Calculated density and band gap of 16 crystals that contain cadmium are given below. Method: r2SCAN. Program: VASP 6.6.1.

\begin{tabular}{lrrr}
\hline
crystal & structure & density (g/cm³) & band gap (eV) \\
\hline
Cd2PbO4 & Pbam & 8.69 & 0.2 \\
GaInCd4O6 & P2/m & 7.70 & 0.0 \\
Cd2SnO4 & Imma & 6.84 & 0.8 \\
Zn4CdO5 & I-4m2 & 5.95 & 0.7 \\
ThLa2Cd3Ir3 & Amm2 & 11.46 & 0.0 \\
ZnCd5O6 & P2/m & 7.93 & 0.0 \\
Cs3CdBr5 & I4/mcm & 4.07 & 3.7 \\
Nb2Cd3Bi4 & P-43m & 7.98 & 0.0 \\
Cd2CuAg3I8 & C2 & 5.20 & 1.9 \\
CdSiTeC & R3m & 5.17 & 0.0 \\
CdS & P3m1 & 4.71 & 1.5 \\
BaCd2P2 & P-3m1 & 5.46 & 1.1 \\
ZnCd5Te6 & P31m & 5.66 & 1.3 \\
Zn2CdHg2PbS6 & P1 & 6.58 & 1.1 \\
CdSiGeSnO7 & P1 & 5.36 & 3.0 \\
Cd3HgSe2S2 & Cm & 5.77 & 0.8 \\
\hline
\end{tabular}

- Density: maximum 11.46 g/cm³ (ThLa2Cd3Ir3), minimum 4.07 g/cm³ (Cs3CdBr5).
- Crystals with a larger band gap mostly have a lower density.
- Compare Zn2CdHg2PbS6 and CdSiTeC: band gap 1.1 eV against 0.0 eV, density 6.58 g/cm³ against 5.17 g/cm³. Here the larger band gap comes with a density that is higher.